**Calculated mean nearest-neighbour distance and minimum direct gap for crystals that contain germanium**

The mean nearest-neighbour distance and minimum direct gap of 14 crystals that contain germanium are tabulated below. I obtained them from calculations with PBEsol, carried out in VASP.

```
crystal	mean nearest-neighbour distance (Å)	minimum direct gap (eV)
Cs2Ge2O3 (R-3m)	2.25	0.9
Si7Ge9 (P3m1)	2.39	0.4
Sr2MgGe2O7 (P-42_1m)	1.90	3.7
Sc2GeSnSb2S8 (C222)	2.59	0.2
SrCaGe (Pnma)	3.10	0.4
ZrGeO4 (P2_1/m)	1.84	3.9
Mg3In2GeO8 (Cm)	1.95	1.9
Ge2Se3S (C2)	2.31	1.6
NaYGe2O6 (P4/mmm)	2.00	2.1
GeSnC2 (P-4m2)	2.05	1.5
GeCO4 (Cc)	1.45	4.5
Si11Ge (Cm)	2.35	0.5
Ge3N4 (P31c)	1.83	2.3
Zr3GeO8 (Amm2)	1.97	2.7
```

Minimum direct gap and mean nearest-neighbour distance broadly move in opposite directions. Most crystals with a larger minimum direct gap have a smaller mean nearest-neighbour distance. An example against the trend: Sr2MgGe2O7 has a larger minimum direct gap than Ge3N4, 3.7 eV compared with 2.3 eV, and still a larger mean nearest-neighbour distance, 1.90 Å compared with 1.83 Å. No crystal in the table exceeds GeCO4 in minimum direct gap (4.5 eV), and none falls below Sc2GeSnSb2S8 (0.2 eV).